### Films that contain gallium compared by surface energy, electron affinity and ionisation energy

Below are 8 films that contain gallium with their surface energy, electron affinity and ionisation energy, all calculated with LDA using SIESTA.

```
crystal          crystal structure    film  surface energy (J/m²)  electron affinity (eV)  ionisation energy (eV)
GaSb(110)              zinc blende  17.1 Å                    0.7                     4.1                    4.54
GaInSbAs(11-20)                R3m   6.4 Å                    0.6                     4.9                    4.90
GaAlAs2(010)                    Cm  11.9 Å                    0.8                     4.0                    5.31
Al2Ga2InP5(100)               Imm2   5.8 Å                    1.1                     5.2                    5.34
GaInTeS(100)                Pmn2_1   4.1 Å                    0.3                     4.7                    5.36
AlGaAsN(11-20)                P3m1   3.5 Å                    0.4                     3.3                    5.47
AlGaPN(11-20)                 P3m1   3.5 Å                    0.7                     3.4                    5.75
GaAlN2(11-20)                 P3m1   6.2 Å                    2.4                     3.6                    6.04
```

The surface energy ranges from 0.3 J/m² for GaInTeS(100) to 2.4 J/m² for GaAlN2(11-20). No clear link between ionisation energy and surface energy appears in these data.